For 6 crystals of space group P-6m2 that contain selenium we have calculated the band gaps with HSE06, and the runs were done in PySCF. The results are tabulated below. The geometries used here come from an earlier relaxation with PBE+D3(BJ). The mean atomic mass is not a calculated result. It follows directly from the formula.

| crystal | mean atomic mass (u) | band gap (eV) |
|---|---|---|
| WMoSe4 | 99 | 1.224 |
| MoSeS | 69 | 1.045 |
| Ga2TeSe | 87 | 0.737 |
| WTeSe | 130 | 1.085 |
| Al2TeSe | 65 | 1.393 |
| InSe | 97 | 0.920 |

Of the crystals listed, Al2TeSe has the largest band gap, at 1.393 eV, whilst Ga2TeSe has the smallest, at 0.737 eV. No obvious pattern links the band gap of these crystals to their mean atomic mass.